Calculated mean nearest-neighbour distance and minimum direct gap of crystals that contain aluminium

Using PBEsol in VASP 6.6.1, we calculated the mean nearest-neighbour distance and minimum direct gap of 14 crystals that contain aluminium, and the results are collected in the table below. The mean atomic mass in the table is not a calculated result, but follows directly from each formula.

```
crystal	mean nearest-neighbour distance (Å)	mean atomic mass (u)	minimum direct gap (eV)
Mg2AlAuTe4 (I-42m)	2.68	98	1.1
Al4Bi2SbAs (P-42m)	2.59	90	0.3
Al2GaSb2P (Cm)	2.47	66	0.8
Al4SbP3 (Cm)	2.40	40	0.6
Al3Ga2P5 (I-4m2)	2.36	38	1.5
Al3Ga2P5 (C2)	2.36	38	2.0
AlAgS2 (R-3m)	2.35	50	2.2
SrHfAl2O6 (I-42m)	1.98	42	3.2
YAl4Ga3N8 (Cm)	1.92	32	2.6
Al2Ga3N5 (I-4m2)	1.92	33	2.5
Al3Cu2AgO6 (C2/m)	1.89	34	2.2
Li4TaAlO6 (Amm2)	1.87	28	3.6
Al3B3AsN5 (Cm)	1.64	22	1.1
AlPO4 (P3_221)	1.57	20	5.7
```

Mg2AlAuTe4 has the largest mean nearest-neighbour distance in the table, 2.68 Å, and AlPO4 the smallest mean nearest-neighbour distance, 1.57 Å. The mean nearest-neighbour distance and the mean atomic mass move together for most of these crystals, a larger mean nearest-neighbour distance generally coming with a higher mean atomic mass. One pair that breaks the pattern is Al3Ga2P5 (I-4m2) and SrHfAl2O6. Although Al3Ga2P5 (I-4m2) has a larger mean nearest-neighbour distance (2.36 Å, compared with 1.98 Å for SrHfAl2O6), its mean atomic mass is lower (38 u, compared with 42 u). The same thing happens with Al4SbP3 and AlAgS2, whose mean nearest-neighbour distances are 2.40 Å and 2.35 Å respectively. Despite the larger mean nearest-neighbour distance, Al4SbP3 ends up with a mean atomic mass of 40 u, which is lower than the 50 u of AlAgS2.